## Crystals of two elements: mean nearest-neighbour distance, density and formation energy

For 16 crystals of two elements I calculated the mean nearest-neighbour distance, density and formation energy with PET-MAD-S 1.6, using UPET, and collected the results in the table below.

```
crystal	mean nearest-neighbour distance (Å)	density (g/cm³)	formation energy (eV/atom)
Ta3W4 (R3)	2.7490	18.13	-0.06
TiSi (CsCl type)	2.6648	4.33	-0.34
Mg5Pb (P-62m)	3.1976	3.88	-0.04
ScP (rock salt)	2.6626	3.34	-1.71
CdAu (Pmma)	2.8995	13.65	-0.21
Si3Ge7 (Cm)	2.4076	4.48	0.00
CdAs (wurtzite)	2.5866	5.77	0.13
SiSn (I-4m2)	2.7790	5.59	0.48
LiAu4 (R-3m)	2.7597	15.66	-0.20
CuPt (R-3m)	2.6370	15.79	-0.19
TaC (P3m1)	2.0783	11.46	-0.24
Ir5Sn7 (I4mm)	2.6564	12.43	-0.29
SiGe2 (P-6m2)	2.4062	4.39	0.02
Nb3In (Pm-3n)	2.7382	8.68	-0.06
IrRu (P-3m1)	2.6520	17.45	-0.03
LaB4 (P4/mbm)	1.9785	5.38	-0.62
```

There is no clear trend linking mean nearest-neighbour distance and formation energy among the entries here. In this set, SiSn has the highest formation energy, 0.48 eV/atom, and ScP the lowest, -1.71 eV/atom.